We ran PBEsol calculations in VASP 6.6.1 for 14 films with (010) faces. The table gives the resulting density of states near the Fermi level and net spin moment per atom for each of them.

\begin{tabular}{lrrrr}
\hline
crystal & crystal structure & film & DOS within 0.2 eV of the Fermi level (states/eV per atom) & net moment per atom (μB) \\
\hline
MnFeCo(010) & – & 8 Å, Mn at the surface & 1.343 & 2.3 \\
FeCoB2(010) & Pmc2\_1 & 3.9 Å & 0.930 & 0.8 \\
Nb2VWO8(010) & Cmm2 & 10.2 Å & 0.422 & 0.2 \\
CoNiPt(010) & Imm2 & 8.9 Å & 1.289 & 1.0 \\
MnFe2Ni3B6(010) & – & 9 Å, Mn at the surface & 0.446 & 0.1 \\
RbCuBr3(010) & Pbcn & 12.2 Å & 0.376 & 0.2 \\
Al3CoNi(010) & Imm2 & 7.3 Å & 0.726 & 0.1 \\
MnFeP2(010) & Pmn2\_1 & 15.5 Å & 0.756 & 0.4 \\
TiVO4(010) & Pc & 4.6 Å & 0.344 & 0.2 \\
Mn2Fe3(010) & Fmmm & 7.8 Å & 1.395 & 1.8 \\
MnCoP(010) & Pnma & 3.4 Å & 0.855 & 1.1 \\
Ni2Pd(010) & Immm & 8.8 Å & 1.679 & 0.6 \\
Fe3NiSi2(010) & Amm2 & 3.9 Å & 0.659 & 1.0 \\
CrPbO4(010) & Cmmm & 10.1 Å & 0.479 & 0.3 \\
\hline
\end{tabular}

For the 5 entries that contain manganese, the mean net spin moment per atom comes to 1.1 μB, while the remaining crystals average 0.5 μB. As a rule, though not without exceptions, a crystal with a higher density of states near the Fermi level in this table also has a larger net spin moment per atom. Compare Ni2Pd(010) with MnCoP(010): the density of states near the Fermi level is higher for Ni2Pd(010) (1.679 states/eV per atom against 0.855 states/eV per atom), while the net spin moment per atom is smaller (0.6 μB against 1.1 μB).